This log entry collects the volume per atom and density of 6 crystals that contain niobium, calculated at the r2SCAN level in VASP. Unlike the other columns, the mean atomic mass was not obtained from the calculations. It follows from the formula.

| crystal | mean atomic mass (u) | volume per atom (Å³) | density (g/cm³) |
|---|---|---|---|
| LiNbSe3 (Imm2) | 67.4 | 22.17 | 5.05 |
| NbAlCuPt (F-43m) | 94.6 | 15.01 | 10.47 |
| NbW3Si8 (Immm) | 72.4 | 13.69 | 8.79 |
| Nb4V2C3 (P-3m1) | 56.6 | 13.20 | 7.12 |
| HfTi2Nb2N5 (R3m) | 53.0 | 10.43 | 8.44 |
| NbVC2 (Fd-3m) | 42.0 | 10.12 | 6.89 |

Sorting by mean atomic mass roughly sorts by volume per atom as well, with a higher mean atomic mass usually meaning a larger volume per atom. Compared with LiNbSe3, NbAlCuPt has a higher mean atomic mass, 94.6 u against 67.4 u, and nevertheless a smaller volume per atom, 15.01 Å³ against 22.17 Å³. The largest volume per atom in the table belongs to LiNbSe3 (22.17 Å³), the smallest volume per atom to NbVC2 (10.12 Å³).